Table of volume per atom and density for crystals of space group I4/m

The volume per atom and density given below were computed for 15 crystals of space group I4/m at the EAM level, with LAMMPS used for all runs.

```
crystal    volume per atom (Å³)  density (g/cm³)
Al4Ni                     14.21             3.89
Al4Ag                     16.69             4.29
CoCu4                     11.69             8.90
TiMo4                     15.92             9.01
Cu4Mo                     12.69             9.16
Ag4Mo                     17.20            10.18
CoAg4                     15.92            10.23
TaMo4                     16.01            11.72
Pd4W                      15.55            13.02
TiAu4                     17.42            15.94
AgW4                      16.52            16.95
AlPt4                     15.01            17.87
Co2NiPt12                 14.15            19.70
NiPt4                     14.12            19.74
Pt4W                      15.66            20.45
```

Of all entries, TiAu4 has the largest volume per atom, at 17.42 Å³, while CoCu4 has the smallest volume per atom, at 11.69 Å³. The values of volume per atom show no clear dependence on density here. In g/cm³, the density is 1.6605 times the mean atomic mass in u divided by the volume per atom in Å³.